The Young's modulus and elastic constant C44 were calculated for 13 crystals that contain carbon. The method is PET-OMat-S. The program is UPET.

```
crystal            Young's modulus (GPa)  C44 (GPa)
ZnNiC2O6 (R-3)                     155.4      44.06
Si5Ge5C2 (P3m1)                    121.4      47.12
LaYB8C4 (I4/mmm)                   212.6      61.77
ZrNbMoC2 (R3m)                     269.6      81.50
Si3Sn2C5 (P3m1)                    297.6     105.60
ScTaC2 (P6_3/mmc)                  306.0     113.12
NbW3CN3 (P3m1)                     425.9     117.46
Hf2NbCN2 (I4mm)                    373.4     118.93
ZrHf2B2C (P3m1)                    240.4     129.42
Zr2Hf3CN4 (R3m)                    361.3     164.80
TaCr4C5 (R-3m)                     343.0     164.91
Hf5CN4 (R-3m)                      370.1     168.88
TiCrC2 (R-3m)                      399.1     184.28
```

The Young's modulus is highest for NbW3CN3 (425.9 GPa) and lowest for Si5Ge5C2 (121.4 GPa). The Young's modulus and the elastic constant C44 tend to rise together. A higher Young's modulus mostly goes with a higher elastic constant C44. One exception is NbW3CN3. It has a higher Young's modulus than TaCr4C5 (425.9 GPa against 343.0 GPa), but a lower elastic constant C44 (117.46 GPa against 164.91 GPa).